### Calculated formation energy, density of states near the Fermi level and volume per atom of crystals that contain silicon

The following table holds the formation energy, density of states near the Fermi level and volume per atom of 7 crystals that contain silicon. All values come from calculations with r2SCAN in GPAW.

| crystal | structure | formation energy (eV/atom) | DOS within 0.2 eV of the Fermi level (states/eV per atom) | volume per atom (Å³) |
|---|---|---|---|---|
| Si3Ge3PbC | P3m1 | 0.3093 | 0.069 | 20.668 |
| HfTaSi | Ima2 | -0.6847 | 0.499 | 17.210 |
| HfTiSi2 | Cmmm | -0.4578 | 0.503 | 16.046 |
| TiWSi2 | Pmc2_1 | -0.3639 | 0.662 | 14.330 |
| WSiGe | I4mm | -0.0707 | 0.102 | 14.268 |
| TiVSi2Ge2 | C2 | -0.3347 | 0.340 | 14.200 |
| NiPdSi2 | P2_1 | -0.2624 | 0.269 | 12.795 |

Among the crystals, TiWSi2 reaches the highest density of states near the Fermi level with 0.662 states/eV per atom, while Si3Ge3PbC shows the lowest density of states near the Fermi level with 0.069 states/eV per atom. The density of states near the Fermi level and the formation energy tend to run in opposite directions: where the density of states near the Fermi level is higher, the formation energy is usually lower.

A case that does not fit is the comparison of TiWSi2 (density of states near the Fermi level 0.662 states/eV per atom, formation energy -0.3639 eV/atom) with HfTaSi (density of states near the Fermi level 0.499 states/eV per atom, formation energy -0.6847 eV/atom), where the higher density of states near the Fermi level is accompanied by a higher formation energy. The 3 crystals that contain germanium have a mean density of states near the Fermi level of 0.170 states/eV per atom, and the others have one of 0.483 states/eV per atom.